**Calculated distance to the site's neighbours and density of states near the Fermi level for point defects in crystals that contain yttrium**

I ran r2SCAN calculations in VASP for 14 point defects in crystals that contain yttrium. The table gives their distance to the site's neighbours and density of states near the Fermi level.

```
crystal  crystal structure                      defect  mean distance to neighbours (Å)  DOS within 0.4 eV of the Fermi level (states/eV per atom)
YSc3B8              P6/mmm   C-doped, cell of 24 atoms                           1.7439                                                      0.269
YZrHf2                Pmm2                       25% W                           3.1861                                                      1.090
YTaSi2              Pmc2_1                    12.5% Hf                           2.8222                                                      0.310
YRh2           cubic Laves                    12.5% La                           3.1810                                                      0.665
YSi3                I4/mmm                      25% Hf                           2.9080                                                      0.387
Y5Si3             P6_3/mcm  Pb-doped, cell of 32 atoms                           3.2871                                                      0.558
YSe              rock salt                     6.25% P                           2.7382                                                      0.486
YAl2Ge2              P-3m1  Si-doped, cell of 30 atoms                           2.4955                                                      0.296
YC2                 I4/mmm  La-doped, cell of 24 atoms                           2.7236                                                      0.260
YMgCu                P-62m                    16.7% Lu                           3.1431                                                      0.762
YCuAs2              P4/nmm  Sn-doped, cell of 32 atoms                           2.5928                                                      0.289
YSc6N7                R-3m                     14.3% O                           2.3123                                                      0.137
Y3Pd4                  R-3  Ni-doped, cell of 28 atoms                           2.8829                                                      0.489
YOs2              P6_3/mmc                    8.33% Ca                           3.1611                                                      0.872
```

For distance to the site's neighbours, Pb-doped Y5Si3 is at the top with 3.2871 Å. C-doped YSc3B8 is at the bottom with 1.7439 Å. Crystals with a higher density of states near the Fermi level mostly have a larger distance to the site's neighbours as well. It is a tendency, not a strict rule. YOs2 with 8.33% Ca is one case that doesn't fit. Its density of states near the Fermi level of 0.872 states/eV per atom is higher than the 0.558 states/eV per atom of Pb-doped Y5Si3. Its distance to the site's neighbours of 3.1611 Å is smaller than the 3.2871 Å of Pb-doped Y5Si3.